Mean nearest-neighbour distance and density of crystals of three elements from calculation

The table below lists the mean nearest-neighbour distance and density of 13 crystals of three elements, all of which were calculated with Stillinger-Weber in LAMMPS.

```
crystal            mean nearest-neighbour distance (Å)  density (g/cm³)
Zn3HgS4 (Pm)                                    2.3628            5.166
Hg4SeS3 (P-43m)                                 2.5519            7.851
Cd4Te3S (Cm)                                    2.6696            5.694
Cd2HgTe3 (Cmc2_1)                               2.8000            6.601
ZnCdTe2 (R3m)                                   2.6805            5.795
ZnCd5Se6 (R3)                                   2.5528            5.684
Zn6Te5S (P31m)                                  2.5226            5.493
Cd8Se3S5 (Pm)                                   2.5433            5.201
Zn8SeS7 (P3m1)                                  2.3465            4.250
Zn3CdS4 (P-4m2)                                 2.3728            4.327
Cd4Se3S (Pmm2)                                  2.5760            5.535
Zn5Te2S3 (R3m)                                  2.4249            4.830
Zn3CdTe4 (P-4m2)                                2.6676            5.722
```

On the whole, the mean nearest-neighbour distance is larger where the density is higher, even if not every pair of crystals follows this pattern. Not all crystals follow the trend, as Hg4SeS3 and Cd4Te3S show. The density is higher for Hg4SeS3 (7.851 g/cm³ versus 5.694 g/cm³), but the mean nearest-neighbour distance of Hg4SeS3, 2.5519 Å, is smaller than that of Cd4Te3S, 2.6696 Å. Within the table, Hg4SeS3 has the highest density, at 7.851 g/cm³, while Zn8SeS7 has the lowest, at 4.250 g/cm³. Splitting the table into the 3 crystals that contain mercury and the rest, we obtain mean density values of 6.539 g/cm³ and 5.253 g/cm³, respectively.